We calculated the densities of states near the Fermi level of 9 crystals of three elements. The method was PBE, and the program was SIESTA 5.4.2. The column for mean atomic mass needs no calculation. The formula of each crystal determines it.

```
crystal,mean atomic mass (u),DOS within 0.2 eV of the Fermi level (states/eV per atom)
ScBN2 (Pmmn),20.95,0.142
Hf2TiC3 (P-3m1),73.48,0.146
Ta2NbC3 (I4/mmm),81.81,0.283
CaIrSi3 (I4mm),63.31,0.383
SrRuO3 (P4/mbm),47.34,0.424
Nb5C2N3 (R-3m),53.06,0.446
Al4CoRh (R-3m),44.96,0.494
WSnS4 (Cmmm),71.80,0.496
Y2Zr3Al3 (Amm2),66.55,0.844
```

Of all crystals listed, Y2Zr3Al3 has the highest density of states near the Fermi level (0.844 states/eV per atom). ScBN2 has the lowest density of states near the Fermi level (0.142 states/eV per atom). No clear trend links the mean atomic mass to the density of states near the Fermi level here.